Density, lattice parameter b and lattice parameter a across crystals of space group Cccm

Below are density, lattice parameter b and lattice parameter a of 6 crystals of space group Cccm. None of the values is measured. They were computed in MACE with MACE-MPA-0. Unlike the other columns, the mean atomic mass is taken from the formula.

| crystal | mean atomic mass (u) | density (g/cm³) | b (Å) | a (Å) |
|---|---|---|---|---|
| ZrHfTi2N4 | 53 | 8.1 | 8.8566 | 6.251 |
| Al4CuAu | 61 | 6.3 | 8.7673 | 5.142 |
| HfCoNiSi2 | 70 | 8.6 | 9.6885 | 5.285 |
| NaBiS2 | 74 | 5.1 | 11.6756 | 8.150 |
| SrGa2Se4 | 78 | 4.6 | 11.0200 | 6.390 |
| Mn2CdReGe2 | 92 | 8.8 | 9.5848 | 5.449 |

At the top of the lattice parameter b range is NaBiS2, with 11.6756 Å. At the bottom is Al4CuAu, with 8.7673 Å. Sorting by lattice parameter b roughly sorts by lattice parameter a too. The crystals with a larger lattice parameter b mostly show a larger lattice parameter a. Compare HfCoNiSi2 with ZrHfTi2N4. The lattice parameter b of HfCoNiSi2 is larger, at 9.6885 Å against 8.8566 Å. The lattice parameter a of HfCoNiSi2 is smaller, at 5.285 Å against 6.251 Å. This breaks the trend.